## Table of mean nearest-neighbour distance and Fermi velocity for crystals of space group R-3m that contain niobium

We ran PBE calculations in VASP 6.6.1 on 7 crystals of space group R-3m that contain niobium, and the table shows the resulting mean nearest-neighbour distance and Fermi velocity.

| crystal | mean nearest-neighbour distance (Å) | mean Fermi velocity (×10⁵ m/s) |
|---|---|---|
| TiNb | 2.94 | 3.92 |
| TaNb | 2.92 | 4.67 |
| TaNbB2 | 2.30 | 5.92 |
| ZrNbN2 | 2.25 | 8.14 |
| HfNbN2 | 2.23 | 8.22 |
| Nb2CO | 2.21 | 7.06 |
| TiNbN2 | 2.15 | 7.09 |

The highest Fermi velocity in the table belongs to HfNbN2 (8.22 ×10⁵ m/s), and the lowest to TiNb (3.92 ×10⁵ m/s). As a rule of thumb for this table, a higher Fermi velocity goes along with a smaller mean nearest-neighbour distance, though not in every case.

One exception to this is ZrNbN2, which has a higher Fermi velocity than Nb2CO (8.14 ×10⁵ m/s against 7.06 ×10⁵ m/s), yet its mean nearest-neighbour distance of 2.25 Å is larger than the 2.21 Å of Nb2CO. A clean trend appears in the series TiNbN2 7.09 ×10⁵ m/s, ZrNbN2 8.14 ×10⁵ m/s, HfNbN2 8.22 ×10⁵ m/s: as one element is exchanged for the next one down its group, the Fermi velocity goes up at each step.